All values of substitution energy and density of states near the Fermi level in this table come from PBE calculations performed with VASP 6.6.1 on 7 cadmium-doped crystals that contain tin.

```
crystal,crystal structure,defect,substitution energy (eV),DOS within 0.4 eV of the Fermi level (states/eV per atom)
La3Sn,Cu3Au type,"Cd-doped, cell of 32 atoms",1.283,1.222
Mg6AlSn,P-6m2,"Cd-doped, cell of 24 atoms",0.036,0.431
Cu2SnBi,P-6m2,"Cd-doped, cell of 32 atoms",0.250,0.407
AuSn,NiAs type,"Cd-doped, cell of 32 atoms",0.119,0.345
InCu4Au3Sn4,P4mm,"Cd-doped, cell of 24 atoms",0.413,0.342
Cu8Ag3AuSn4,Cm,"Cd-doped, cell of 32 atoms",0.280,0.295
LiAg2Sn,Heusler,"Cd-doped, cell of 32 atoms",0.269,0.251
```

With 1.222 states/eV per atom, Cd-doped La3Sn shows the highest density of states near the Fermi level in the table, while the lowest density of states near the Fermi level, 0.251 states/eV per atom, belongs to Cd-doped LiAg2Sn. For these entries, knowing the density of states near the Fermi level does not allow the substitution energy to be judged in any clear way.